## Comparing defect formation energy and outward shift of the neighbours across point defects in crystals that contain arsenic

The table gives calculated values for 15 point defects in crystals that contain arsenic. It shows the defect formation energy and outward shift of the neighbours. We used SevenNet-l3i5 in SevenNet 0.13.0 for all of them.

| crystal | crystal structure | defect | defect formation energy (eV) | mean outward shift of neighbours (Å) |
|---|---|---|---|---|
| AlGaInAs3 | P3m1 | As-on-Ga antisite, cell of 24 atoms | 1.2 | 0.05 |
| GaIn5SbAs5 | P3m1 | Ga-on-In antisite (site 5 of 5), cell of 48 atoms | -0.1 | -0.11 |
| MoAs | P6_3/mmc | As vacancy, cell of 31 atoms | 1.3 | -0.28 |
| Cu6Hg3As4S12 | R3 | As-on-S antisite (site 4 of 4), cell of 25 atoms | 0.7 | 0.05 |
| CdSnAs2 | P-4m2 | As-on-Sn antisite, cell of 32 atoms | 0.7 | -0.13 |
| CoAs2 | P2_1/c | As vacancy (site 2 of 2), cell of 35 atoms | 1.7 | 0.11 |
| Ga2AsP | Cmm2 | As-on-P antisite (site 2 of 2), cell of 32 atoms | 0.1 | 0.08 |
| AlAs | NiAs type | Al vacancy, cell of 71 atoms | 0.4 | 0.06 |
| Mg6BiSbAs2 | Fmm2 | Mg vacancy (10-fold site), cell of 29 atoms | 0.5 | -0.06 |
| BaInAuAs2 | P3m1 | Au-on-As antisite (3-fold site), cell of 30 atoms | 0.6 | 0.10 |
| B3AsP2 | Pmm2 | As-on-B antisite (site 3 of 4), cell of 24 atoms | 1.5 | 0.32 |
| GaIn3As2P2 | P3m1 | In vacancy (next to 4 P), cell of 31 atoms | 2.9 | -0.22 |
| Ga3SbAs2 | Cm | Sb-on-As antisite (site 1 of 4), cell of 36 atoms | 0.5 | 0.12 |
| Al3Ga4As7 | R3m | Ga-on-As antisite (site 6 of 7), cell of 56 atoms | 2.3 | 0.02 |
| AlBAs2 | I2_12_12_1 | B-on-As antisite (site 1 of 3), cell of 32 atoms | 1.3 | -0.27 |

In the table, the outward shift of the neighbours ranges from -0.28 Å for the As vacancy in MoAs to 0.32 Å for the As-on-B antisite in B3AsP2. So the As-on-B antisite in B3AsP2 has the largest outward shift of the neighbours and the As vacancy in MoAs the smallest outward shift of the neighbours. For these crystals, the outward shift of the neighbours does not follow the defect formation energy in any clear way. The defect energies are for neutral defects. Atoms are exchanged with the pure elements.